The volume per atom, minimum direct gap and density of 17 crystals of space group Imm2 are given below. These values come from calculations with LDA in GPAW 26.7.0. The calculations do not produce the mean atomic mass. That value is fixed by the composition of each crystal.

\begin{tabular}{lrrrr}
\hline
crystal & mean atomic mass (u) & volume per atom (Å³) & minimum direct gap (eV) & density (g/cm³) \\
\hline
Sc2GeTe2Se2 & 82.2 & 24.6 & 0.16 & 5.56 \\
Si4GeSn & 50.6 & 22.2 & 0.22 & 3.79 \\
Ga4PN3 & 44.0 & 13.3 & 0.27 & 5.49 \\
AlIn2Sb3 & 103.7 & 31.5 & 0.30 & 5.46 \\
Ga3SbAsP & 72.8 & 23.2 & 0.33 & 5.21 \\
Si2Sn & 58.3 & 23.8 & 0.58 & 4.06 \\
Al2InSb2As & 81.2 & 27.8 & 0.60 & 4.84 \\
Al2BAs3 & 48.3 & 19.1 & 0.89 & 4.20 \\
Al3SbAsP & 51.4 & 23.4 & 1.15 & 3.65 \\
Ga2InP3 & 57.9 & 21.5 & 1.22 & 4.47 \\
Al2GaAs3 & 58.1 & 22.4 & 1.42 & 4.31 \\
MgZn2Te3 & 89.6 & 28.5 & 1.58 & 5.22 \\
Al2GaAs2P & 50.8 & 21.6 & 1.62 & 3.91 \\
Al2GaP3 & 36.1 & 20.1 & 1.76 & 2.98 \\
Zn3SeS2 & 56.5 & 19.4 & 1.77 & 4.84 \\
SiGe2SnO8 & 35.0 & 9.5 & 2.01 & 6.13 \\
MgZn2S3 & 41.9 & 19.6 & 2.47 & 3.55 \\
\hline
\end{tabular}

For AlIn2Sb3 the volume per atom is 31.5 Å³, the largest value in the table. For SiGe2SnO8 it is 9.5 Å³, the smallest value. There is a general trend between the volume per atom and the mean atomic mass. It is not strict, but a larger volume per atom mostly means a higher mean atomic mass. An example against the trend is Si4GeSn compared with Zn3SeS2. With 22.2 Å³ against 19.4 Å³, Si4GeSn has the larger volume per atom. Its mean atomic mass, however, is lower: 50.6 u against 56.5 u.